## Formation energy, volume per atom and band gap of crystals of space group Imm2

Below are formation energy, volume per atom and band gap of 8 crystals of space group Imm2, calculated with r2SCAN+D3(BJ)-ATM using the unnamed code.

| crystal | formation energy (eV/atom) | volume per atom (Å³) | band gap (eV) |
|---|---|---|---|
| In5SbAs4 | -0.33 | 29.4 | 0.000 |
| Ga2InAs3 | -0.41 | 24.3 | 0.595 |
| ZnHg2TeS2 | -0.42 | 26.3 | 0.210 |
| Mo3SnS8 | -0.71 | 19.4 | 0.000 |
| Nb3SnS8 | -0.96 | 20.7 | 0.000 |
| Mg2Zn2CdS5 | -1.25 | 21.6 | 2.700 |
| SiGeSn2O8 | -2.06 | 10.3 | 2.618 |
| HfSiGeSnO8 | -2.50 | 10.4 | 2.850 |

On the whole, formation energy runs against band gap: where the band gap is larger, the formation energy tends to be lower. The trend does not hold for Ga2InAs3 and Nb3SnS8. Although the band gap of Ga2InAs3 is larger (0.595 eV versus 0.000 eV), its formation energy is higher (-0.41 eV/atom versus -0.96 eV/atom).